Calculated values of defect formation energy and gap between filled and empty levels are given for 9 point defects in crystals that contain oxygen. All calculations were carried out in GPAW at the r2SCAN level.

```
crystal   crystal structure                               defect  defect formation energy (eV)  gap between filled and empty levels (eV)
BPO4                    I-4    P-on-B antisite, cell of 30 atoms                          5.95                                     4.160
BAsO4                   I-4          B vacancy, cell of 29 atoms                         10.64                                     2.060
YScSi2O7                 C2    Si interstitial, cell of 34 atoms                          5.35                                     1.757
SnSiO4               C222_1         Si vacancy, cell of 23 atoms                         14.35                                     1.228
WO3               ReO3 type    Ar interstitial, cell of 33 atoms                          1.97                                     0.936
TiSiO4                 C2/m         Ti vacancy, cell of 35 atoms                         12.88                                     0.772
Zn2Co3O8             P6_3mc  Zn-on-Co antisite, cell of 26 atoms                          1.80                                     0.056
Ba2ZnWO6              Fm-3m   Zn-on-W antisite, cell of 40 atoms                         11.27                                     0.000
Ta2O5                  Cmmm    Ta interstitial, cell of 29 atoms                          3.07                                     0.000
```

The defect formation energies range from 1.80 eV for the Zn-on-Co antisite in Zn2Co3O8 to 14.35 eV for the Si vacancy in SnSiO4. No clear relation between defect formation energy and gap between filled and empty levels is apparent in this table. Separating the 3 crystals that contain silicon from the others gives mean defect formation energies of 10.86 eV and 5.78 eV, respectively. Only neutral defects are treated, and atoms added or removed are exchanged with the pure elements.